## Density and mean nearest-neighbour distance for a set of crystals of space group Imm2

The density and mean nearest-neighbour distance in this table were calculated for 11 crystals of space group Imm2 with PBEsol. The calculations were run in VASP 6.6.1. The mean atomic mass is not a result of the calculations but follows directly from the formula.

```
crystal,mean atomic mass (u),density (g/cm³),mean nearest-neighbour distance (Å)
V2SiSnO8,31,5.30,1.84
Al5Ga2InAs2N6,39,4.69,2.00
B5Sb3As2,57,5.86,2.14
Si4GeC,33,3.27,2.17
Zn2HgSeS2,79,5.92,2.39
HfTaNb2Si8,64,7.10,2.52
Hg7SeS6,120,7.65,2.55
ZnCd2Hg2Se5,109,6.61,2.59
Ta4Si7Ge,83,9.41,2.67
GeSb2Te3Se,111,6.14,2.78
CdHg2TeSe2,133,9.10,2.81
```

- Among these crystals, CdHg2TeSe2 has the largest mean nearest-neighbour distance, at 2.81 Å, and V2SiSnO8 the smallest, at 1.84 Å.
- In general, the mean atomic mass tends to be higher where the mean nearest-neighbour distance is larger, though not in every case.
- Ta4Si7Ge goes against this trend. Its mean nearest-neighbour distance is larger than that of Hg7SeS6, 2.67 Å against 2.55 Å. Yet its mean atomic mass is lower, 83 u against 120 u.
- A similar mean nearest-neighbour distance does not mean a similar mean atomic mass here: HfTaNb2Si8 and Hg7SeS6 have mean nearest-neighbour distances of 2.52 Å and 2.55 Å, but mean atomic masses of 64 u and 120 u.

Whether each of these crystals can actually be made is not decided by such calculations, and some exist only on paper.